Listed below are 13 crystals that contain aluminium with their formation energy and mean nearest-neighbour distance. The values were calculated in the unnamed code at the r2SCAN+D3(BJ) level. No calculation was needed for the mean atomic mass, which followed from the formula.

```json
[
  {"crystal": "Ba2TaAlO6 (Fm-3m)", "mean atomic mass (u)": 57.86, "formation energy (eV/atom)": -3.352, "mean nearest-neighbour distance (Å)": 2.14},
  {"crystal": "Ba2AlRuO6 (Fm-3m)", "mean atomic mass (u)": 49.87, "formation energy (eV/atom)": -2.579, "mean nearest-neighbour distance (Å)": 2.12},
  {"crystal": "AlBiO3 (R3c)", "mean atomic mass (u)": 56.79, "formation energy (eV/atom)": -2.320, "mean nearest-neighbour distance (Å)": 1.95},
  {"crystal": "AlGaIn2O6 (R3)", "mean atomic mass (u)": 42.23, "formation energy (eV/atom)": -2.235, "mean nearest-neighbour distance (Å)": 1.97},
  {"crystal": "ZnAl2SiO6 (I4/m)", "mean atomic mass (u)": 24.34, "formation energy (eV/atom)": -2.145, "mean nearest-neighbour distance (Å)": 1.78},
  {"crystal": "AlInS2O (C2)", "mean atomic mass (u)": 44.38, "formation energy (eV/atom)": -1.411, "mean nearest-neighbour distance (Å)": 2.15},
  {"crystal": "HfAl2 (P6_3/mmc)", "mean atomic mass (u)": 77.48, "formation energy (eV/atom)": -0.526, "mean nearest-neighbour distance (Å)": 2.73},
  {"crystal": "TiAlCu2 (Heusler)", "mean atomic mass (u)": 50.49, "formation energy (eV/atom)": -0.348, "mean nearest-neighbour distance (Å)": 2.57},
  {"crystal": "La3Ti3Al2C2 (P4mm)", "mean atomic mass (u)": 63.83, "formation energy (eV/atom)": -0.242, "mean nearest-neighbour distance (Å)": 2.35},
  {"crystal": "Al3GaGeSb2Te (Cm)", "mean atomic mass (u)": 74.30, "formation energy (eV/atom)": -0.225, "mean nearest-neighbour distance (Å)": 2.53},
  {"crystal": "ScAl2B3N6 (P-6m2)", "mean atomic mass (u)": 17.95, "formation energy (eV/atom)": -0.175, "mean nearest-neighbour distance (Å)": 1.71},
  {"crystal": "AlGa2BAs4 (Pmm2)", "mean atomic mass (u)": 59.62, "formation energy (eV/atom)": 0.249, "mean nearest-neighbour distance (Å)": 2.19},
  {"crystal": "AlB3As4 (Imm2)", "mean atomic mass (u)": 44.89, "formation energy (eV/atom)": 0.428, "mean nearest-neighbour distance (Å)": 2.00}
]
```

No crystal in the table had a mean nearest-neighbour distance above that of HfAl2, which was 2.73 Å, or below that of ScAl2B3N6, which was 1.71 Å. Crystals with a larger mean nearest-neighbour distance mostly had a higher mean atomic mass as well. One counterexample was AlInS2O, whose mean nearest-neighbour distance of 2.15 Å was larger than that of AlBiO3, at 1.95 Å. Its mean atomic mass, 44.38 u, was nevertheless lower than the 56.79 u found for AlBiO3.